**Density of states near the Fermi level, mean nearest-neighbour distance and work function across films that contain silver**

For 12 films that contain silver, the density of states near the Fermi level, mean nearest-neighbour distance and work function were computed at the PBEsol level with GPAW. The table gives the results.

| crystal | crystal structure | film | DOS within 0.2 eV of the Fermi level (states/eV per atom) | mean nearest-neighbour distance (Å) | work function (eV) |
|---|---|---|---|---|---|
| Zr2Ag(001) | I4/mmm | 6.0 Å | 1.8 | 2.935 | 3.85 |
| Hf4CuAg(100) | C2/m | 11.3 Å | 1.6 | 2.821 | 4.01 |
| Nb2Ag(001) | – | 10 Å, Ag at the surface | 1.0 | 2.823 | 4.56 |
| Ca3ZnAg2(001) | – | 14 Å, Zn at the surface | 0.7 | 2.902 | 3.12 |
| LiInAgPd(110) | F-43m | 9.0 Å | 0.5 | 2.703 | 4.30 |
| Li2AlAg(110) | F-43m | 6.6 Å | 0.4 | 2.616 | 3.78 |
| In6CuAg(110) | C2/m | 11.7 Å | 0.4 | 2.712 | 4.05 |
| Al6Ag(100) | C2/m | 8.7 Å | 0.4 | 2.747 | 4.34 |
| Al5Cu3Ag2(010) | C2/m | 8.3 Å | 0.4 | 2.508 | 4.72 |
| AgIrTe4(010) | P2_1/c | 13.2 Å | 0.4 | 2.647 | 4.61 |
| Cu2Ag(0001) | – | 7 Å, Cu at the surface | 0.3 | 2.657 | 4.63 |
| Cu6Ag(001) | C2/m | 17.2 Å | 0.3 | 2.507 | 4.43 |

The mean nearest-neighbour distance and the density of states near the Fermi level tend to move together. Where the mean nearest-neighbour distance is larger, the density of states near the Fermi level is mostly higher too. Cu2Ag(0001) and Al5Cu3Ag2(010) go against this tendency. Cu2Ag(0001) has the larger mean nearest-neighbour distance (2.657 Å against 2.508 Å), yet its density of states near the Fermi level, 0.3 states/eV per atom, is lower than that of Al5Cu3Ag2(010), 0.4 states/eV per atom. Ca3ZnAg2(001) and Hf4CuAg(100) do not follow the tendency either. Ca3ZnAg2(001) reaches the larger mean nearest-neighbour distance of the two (2.902 Å against 2.821 Å), yet its density of states near the Fermi level (0.7 states/eV per atom) is lower than that of Hf4CuAg(100) (1.6 states/eV per atom). Of all entries, Zr2Ag(001) has the largest mean nearest-neighbour distance, 2.935 Å, and Cu6Ag(001) the smallest, 2.507 Å.